**Crystals of four elements, density of states near the Fermi level, degree of spin polarisation near the Fermi level and maximum atomic spin moment from calculation**

For 7 crystals of four elements, the density of states near the Fermi level, degree of spin polarisation near the Fermi level and maximum atomic spin moment given below were calculated with PBEsol using FLEUR. The crystal structures were relaxed beforehand with r2SCAN. Mean atomic mass is fixed by the formula and needs no calculation.

| crystal | structure | DOS within 0.2 eV of the Fermi level (states/eV per atom) | degree of spin polarisation (%) | mean atomic mass (u) | max. spin moment of an atom (μB) |
|---|---|---|---|---|---|
| Sr2RuSnO6 | I4/m | 0.409 | 99.47 | 49 | 1.219 |
| CrAl2FeCo4 | R-3m | 0.603 | 93.96 | 50 | 2.728 |
| Sr2FeRuO6 | Fm-3m | 0.568 | 49.09 | 43 | 3.498 |
| Fe2CoNi3Pt2 | Pmmm | 0.665 | 44.45 | 92 | 2.982 |
| MnCoPdPt | Pmmm | 1.227 | 37.10 | 104 | 3.623 |
| MnFeCo2Ni4 | Pmm2 | 0.975 | 20.99 | 58 | 3.046 |
| Al2FeCo4W | R-3m | 0.812 | 16.34 | 66 | 2.822 |

In most cases the density of states near the Fermi level is lower where the degree of spin polarisation near the Fermi level is higher. MnCoPdPt departs from this: its degree of spin polarisation near the Fermi level is higher than that of Al2FeCo4W (37.10 % against 16.34 %), yet its density of states near the Fermi level is higher (1.227 states/eV per atom against 0.812 states/eV per atom).

The calculations do not establish whether all of these crystals can be made, and some of them exist only on paper.